The table lists surface energy, ionisation energy and electron affinity for 10 films with (110) faces that contain carbon, calculated with PBEsol in VASP 6.6.1.

```
crystal        crystal structure    film  surface energy (J/m²)  ionisation energy (eV)  electron affinity (eV)
NaC(110)                I4_1/acd  11.9 Å                   0.46                   4.935                   1.830
BPC2(110)                 P222_1  11.4 Å                   2.09                   5.046                   4.678
ZnCN2(110)                 I-42d  15.5 Å                   0.37                   6.152                   3.092
Si3Ge2C3(110)               Fmm2   9.5 Å                   1.74                   4.768                   4.713
TaC(110)             zinc blende   6.8 Å                   2.40                   4.274                   4.181
Ti2C(110)                  Fd-3m   4.3 Å                   2.09                   3.848                   3.832
HfC(110)             zinc blende  14.1 Å                   2.14                   3.166                   3.019
BC2N(110)                 P222_1   7.7 Å                   3.29                   5.325                   4.690
HfSi2C3(110)              Cmc2_1   5.0 Å                   2.16                   3.767                   2.685
TiC(110)             zinc blende  14.9 Å                   2.06                   3.556                   3.419
```

No clear link between ionisation energy and surface energy appears in these data. The surface energy ranges from 0.37 J/m² for ZnCN2(110) to 3.29 J/m² for BC2N(110).